**Defect formation energy, gap between filled and empty levels and maximum shift of a host atom for a set of carbon vacancies**

Using the unnamed code at the PBEsol level, we obtained the defect formation energy, gap between filled and empty levels and maximum shift of a host atom of 6 carbon vacancies, as listed below.

| crystal | crystal structure | defect | defect formation energy (eV) | gap between filled and empty levels (eV) | max. shift of a host atom (Å) |
|---|---|---|---|---|---|
| SiC | R3m | C vacancy (site 5 of 5), cell of 69 atoms | 4.2 | 0.00 | 0.05 |
| GeC | P3m1 | C vacancy (site 3 of 5), cell of 29 atoms | 2.5 | 0.00 | 0.08 |
| Si5SnC6 | P3m1 | C vacancy (site 4 of 6), cell of 47 atoms | 3.6 | 0.00 | 0.15 |
| B4C | R-3m | C vacancy (2-fold site), cell of 59 atoms | 0.5 | 0.32 | 0.26 |
| Si2C3 | R3m | C vacancy (site 3 of 6), cell of 39 atoms | 1.5 | 0.56 | 0.54 |
| SnC | P6_3mc | C vacancy (site 1 of 2), cell of 31 atoms | 1.9 | 0.00 | 0.11 |

At 4.2 eV, the defect formation energy of the C vacancy in SiC is the highest in the table. That of the C vacancy in B4C, 0.5 eV, is the lowest. Crystals with a larger gap between filled and empty levels tend to have a lower defect formation energy. Exceptions do occur. The C vacancy in Si2C3 has a larger gap between filled and empty levels than the C vacancy in B4C (0.56 eV against 0.32 eV), yet its defect formation energy is higher (1.5 eV against 0.5 eV). Averaged over the 3 crystals that contain silicon, the defect formation energy is 3.1 eV. The remaining ones average 1.6 eV.

The defects are neutral, and their energies refer to atoms exchanged with the pure elements.